Collected here are the densities of states near the Fermi level of 13 crystals that contain tungsten, as obtained from LDA calculations in FLEUR MaX-R8.1. Before these calculations, all structures were relaxed with PBEsol. The mean atomic mass follows from the chemical formula alone and is not a result of the calculations. Whether all of these crystals can actually be made is not shown by calculations of this kind, and some of them exist only on paper.

```json
[
  {"crystal": "NbW3", "structure": "Cu3Au type", "DOS within 0.2 eV of the Fermi level (states/eV per atom)": 1.421, "mean atomic mass (u)": 161.11},
  {"crystal": "AlNiWMo", "structure": "F-43m", "DOS within 0.2 eV of the Fermi level (states/eV per atom)": 0.848, "mean atomic mass (u)": 91.37},
  {"crystal": "NbCo4Ir2W", "structure": "Amm2", "DOS within 0.2 eV of the Fermi level (states/eV per atom)": 0.812, "mean atomic mass (u)": 112.11},
  {"crystal": "TaW", "structure": "Cmmm", "DOS within 0.2 eV of the Fermi level (states/eV per atom)": 0.688, "mean atomic mass (u)": 182.39},
  {"crystal": "Al5RuW2", "structure": "P4/mmm", "DOS within 0.2 eV of the Fermi level (states/eV per atom)": 0.562, "mean atomic mass (u)": 75.46},
  {"crystal": "WC", "structure": "rock salt", "DOS within 0.2 eV of the Fermi level (states/eV per atom)": 0.524, "mean atomic mass (u)": 97.93},
  {"crystal": "TiW3N4", "structure": "P-6m2", "DOS within 0.2 eV of the Fermi level (states/eV per atom)": 0.388, "mean atomic mass (u)": 81.93},
  {"crystal": "InWO2", "structure": "R-3m", "DOS within 0.2 eV of the Fermi level (states/eV per atom)": 0.387, "mean atomic mass (u)": 82.66},
  {"crystal": "TaWN2", "structure": "Imm2", "DOS within 0.2 eV of the Fermi level (states/eV per atom)": 0.336, "mean atomic mass (u)": 98.20},
  {"crystal": "WO2", "structure": "rutile", "DOS within 0.2 eV of the Fermi level (states/eV per atom)": 0.299, "mean atomic mass (u)": 71.95},
  {"crystal": "NbWSi3Ge", "structure": "Amm2", "DOS within 0.2 eV of the Fermi level (states/eV per atom)": 0.267, "mean atomic mass (u)": 72.27},
  {"crystal": "CuWO3", "structure": "cubic perovskite", "DOS within 0.2 eV of the Fermi level (states/eV per atom)": 0.230, "mean atomic mass (u)": 59.08},
  {"crystal": "WMoSi3Ge", "structure": "Amm2", "DOS within 0.2 eV of the Fermi level (states/eV per atom)": 0.111, "mean atomic mass (u)": 72.78}
]
```

Among these crystals, the highest density of states near the Fermi level belongs to NbW3 (1.421 states/eV per atom) and the lowest density of states near the Fermi level to WMoSi3Ge (0.111 states/eV per atom). In most cases, a crystal with a higher density of states near the Fermi level also has a higher mean atomic mass. Compared with TaWN2, Al5RuW2 has the higher density of states near the Fermi level (0.562 states/eV per atom against 0.336 states/eV per atom). Even so, its mean atomic mass is lower: 75.46 u against 98.20 u. Averaged over the 3 crystals that contain niobium, the density of states near the Fermi level is 0.833 states/eV per atom. For the remaining crystals the mean is 0.437 states/eV per atom.